### Formation energy and band gap across crystals that contain sulfur

This brief covers 12 crystals that contain sulfur. The formation energy and band gap in the table come from my PBEsol calculations in ABINIT 10.8.3. Unlike the other columns, the mean atomic mass follows from the formula alone.

```
crystal            mean atomic mass (u)  formation energy (eV/atom)  band gap (eV)
Be3Te2S (Cc)                         52                     −0.5514            1.8
Al2CS (P3m1)                         25                     −0.4432            1.5
KBiS2 (R-3m)                         78                     −0.8337            1.4
AlGaAg2S4 (I-4)                      55                     −0.6474            1.4
Ga2CS (R3m)                          46                     −0.0590            0.8
Ta2S5 (Pmmn)                         75                     −0.6933            0.7
ZnCdSeS (R3m)                        72                     −0.6140            0.6
Pb5Te3S2 (I4/mmm)                   148                     −0.3960            0.2
Mg3S2 (R32)                          27                     −0.6884            0.0
TiSnS4 (Cmmm)                        49                     −0.7374            0.0
LiScTeS (Pmm2)                       53                     −1.3340            0.0
ZnHg2SeS2 (I-4m2)                   102                     −0.3740            0.0
```

In this table, the formation energy and the band gap show no clear relation.

A calculation like this cannot tell me whether all of these crystals can be made. Some of them are known only on paper.